The following Young's modulus and lattice parameter c of 9 crystals of space group R3m come from calculations I ran in LAMMPS 22 Jul 2025 with Tersoff.

| crystal | Young's modulus (GPa) | c (Å) |
|---|---|---|
| Si9C | 141.8 | 45.9674 |
| Si9Ge | 133.4 | 47.2197 |
| Si7Ge3 | 134.8 | 47.5864 |
| Si3Ge7 | 138.4 | 48.3979 |
| SiGe9 | 139.0 | 48.7819 |
| Si13Ge | 133.0 | 66.0361 |
| Si11Ge3 | 133.9 | 66.3982 |
| Si9Ge5 | 137.1 | 66.7573 |
| Si5Ge9 | 138.9 | 67.5936 |

There is no evident tendency linking lattice parameter c and Young's modulus among these entries. The Young's modulus ranges from 133.0 GPa for Si13Ge to 141.8 GPa for Si9C.